For 9 films with (100) faces that contain sulfur, the table shows the ionisation energy, surface energy and mean nearest-neighbour distance. These were obtained from PBEsol calculations in the unnamed plane-wave code.

```
crystal         crystal structure    film  ionisation energy (eV)  surface energy (J/m²)  mean nearest-neighbour distance (Å)
Lu4S5O(100)                    C2  14.7 Å                   5.602                  0.688                                2.388
Ag2GeTeS2(100)               Imm2   8.3 Å                   5.374                  0.285                                2.346
CuBiS2(100)                  Pnma   6.2 Å                   4.229                  0.259                                2.359
CuSbS2(100)                  Pnma  15.0 Å                   5.097                  0.477                                2.325
Sc2SeS2(100)                I-4m2  11.3 Å                   5.701                  0.490                                2.446
KAgSb2S4(100)                  C2  17.1 Å                   4.911                  0.044                                2.514
Ag2S3(100)                   Fdd2   9.0 Å                   5.456                  0.382                                2.231
SrS3(100)                    Aea2   6.7 Å                   4.735                  0.309                                2.287
Cu2GeS3(100)                 Imm2   7.5 Å                   5.174                  0.416                                2.209
```

As a tendency, the ionisation energy is higher in crystals whose surface energy is higher. This does not hold for every pair. The tendency fails for CuSbS2(100) and Ag2GeTeS2(100). Of the two, CuSbS2(100) has the higher surface energy, with 0.477 J/m² against 0.285 J/m². But the ionisation energy of CuSbS2(100) is lower: 5.097 eV against 5.374 eV. The ionisation energy is highest for Sc2SeS2(100), with 5.701 eV. It is lowest for CuBiS2(100), with 4.229 eV.